Calculated volume per atom, minimum optical phonon frequency and maximum zone-centre phonon frequency without LO shift for 9 crystals of three elements. Method: LDA. Code: GPAW.

\begin{tabular}{lrrrr}
\hline
crystal & structure & volume per atom (Å³) & min. optical phonon at Γ (cm⁻¹) & max. phonon at Γ, no LO shift (cm⁻¹) \\
\hline
LuPtBi & half-Heusler & 23.0 & 123.47 & 133.98 \\
ScGaPd2 & Heusler & 15.1 & 100.97 & 244.09 \\
TiTaMo2 & Heusler & 15.4 & 190.40 & 273.83 \\
NiCu2Ag & P4/mmm & 12.0 & 135.24 & 257.48 \\
CoNiSi2 & P4/mmm & 10.4 & 119.54 & 402.83 \\
YGaPb & half-Heusler & 25.4 & 105.07 & 165.58 \\
TiNbGa2 & Pmmm & 15.1 & 88.06 & 276.85 \\
ScRhS & half-Heusler & 16.3 & 203.87 & 263.21 \\
Ta2ZnMo & Heusler & 15.7 & 118.62 & 207.09 \\
\hline
\end{tabular}

Volume per atom and maximum zone-centre phonon frequency without LO shift tend to move in opposite directions here. There are exceptions. Not all pairs follow. For TiTaMo2, volume per atom is 15.4 Å³ and maximum zone-centre phonon frequency without LO shift is 273.83 cm⁻¹. For NiCu2Ag, volume per atom is 12.0 Å³ and maximum zone-centre phonon frequency without LO shift is 257.48 cm⁻¹. So the larger volume per atom comes with the higher maximum zone-centre phonon frequency without LO shift here. Same for ScRhS and ScGaPd2. ScRhS has the larger volume per atom, 16.3 Å³ against 15.1 Å³. Its maximum zone-centre phonon frequency without LO shift of 263.21 cm⁻¹ is still higher than the 244.09 cm⁻¹ of ScGaPd2. The volume per atom of YGaPb is the largest here, 25.4 Å³. That of CoNiSi2 is the smallest, 10.4 Å³.